# Crystals that contain indium: calculated band gap, mean nearest-neighbour distance and Poisson's ratio

For 9 crystals that contain indium I computed the band gap, mean nearest-neighbour distance and Poisson's ratio with PBEsol. The calculations were carried out in VASP, and the table summarizes the results.

```
crystal     structure  band gap (eV)  mean nearest-neighbour distance (Å)  Poisson's ratio
AlGaInN3         P2_1            1.7                                 1.94             0.28
Na3InCo2O6       C2/m            0.9                                 2.05             0.27
AlIn2As2N       I-4m2            0.0                                 2.34             0.31
InN         NiAs type            0.0                                 2.35             0.38
In4Te3S3           P1            0.9                                 2.54             0.25
AlIn5As6         Pmm2            0.0                                 2.58             0.29
In2Ni3Sn       P6/mmm            0.0                                 2.60             0.31
TmInAu2       Heusler            0.0                                 2.98             0.39
LuGaIn2        P4/mmm            0.0                                 3.09             0.30
```

Of the crystals in the table, TmInAu2 has the highest Poisson's ratio, 0.39, and In4Te3S3 has the lowest, 0.25. On the whole, the Poisson's ratio falls as the band gap rises: where the band gap is larger, the Poisson's ratio is mostly lower. This does not hold for AlGaInN3 and In4Te3S3. Although AlGaInN3 has the larger band gap (1.7 eV against 0.9 eV), its Poisson's ratio (0.28) is higher than that of In4Te3S3 (0.25).